Here you find 7 films with (110) faces that contain selenium with their band gap, work function, surface energy and mean nearest-neighbour distance, each calculated with r2SCAN in the unnamed plane-wave code.

| crystal | crystal structure | film | band gap (eV) | work function (eV) | surface energy (J/m²) | mean nearest-neighbour distance (Å) |
|---|---|---|---|---|---|---|
| Sc5As4Se(110) | I4/m | 12.1 Å | 0.000 | 3.78 | 1.21 | 2.619 |
| In2TeSe(110) | P4/mmm | 15.3 Å | 0.000 | 4.32 | 0.23 | 2.935 |
| Ag4TeSe5(110) | I4/m | 18.5 Å | 0.000 | 4.97 | 0.41 | 2.715 |
| CdSe(110) | rock salt | 6.0 Å | 0.000 | 5.02 | 0.72 | 2.788 |
| PdAsSe(110) | P2_13 | 8.6 Å | 0.000 | 5.18 | 0.77 | 2.413 |
| IrSnSe(110) | P2_1/c | 8.6 Å | 0.000 | 5.20 | 1.32 | 2.481 |
| CuSe(110) | zinc blende | 3.8 Å | 0.000 | 5.83 | 0.46 | 2.272 |

- The mean nearest-neighbour distance ranges from 2.272 Å for CuSe(110) up to 2.935 Å for In2TeSe(110).
- In general, a larger work function goes with a smaller mean nearest-neighbour distance in this table.
- The tendency breaks for CdSe(110) and Sc5As4Se(110). With 5.02 eV against 3.78 eV, the work function of CdSe(110) is larger, yet its mean nearest-neighbour distance (2.788 Å) is larger than that of Sc5As4Se(110) (2.619 Å).